The table below lists the maximum shift of a host atom and defect formation energy of 6 calcium interstitials, all calculated with MACE-MPA-0 in MACE.

| crystal | crystal structure | defect | max. shift of a host atom (Å) | defect formation energy (eV) |
|---|---|---|---|---|
| CaBe2As2 | P-3m1 | Ca interstitial, cell of 46 atoms | 0.2 | 0.9 |
| CaTe | rock salt | Ca interstitial, cell of 33 atoms | 0.4 | 5.9 |
| CaBe2Ge2 | P4/nmm | Ca interstitial, cell of 31 atoms | 1.3 | 4.1 |
| CaLiSb | P4/nmm | Ca interstitial, +1% biaxial strain in the (001) plane, cell of 25 atoms | 3.2 | 2.3 |
| SrCaSi | Pnma | Ca interstitial, cell of 25 atoms | 0.5 | 2.0 |
| CaTeO4 | I4_1/a | Ca interstitial, cell of 25 atoms | 1.1 | −2.8 |

If you compare maximum shift of a host atom with defect formation energy row by row, no consistent trend shows up.

For the defect energies, the defects are neutral and atoms are taken from or returned to the pure elements.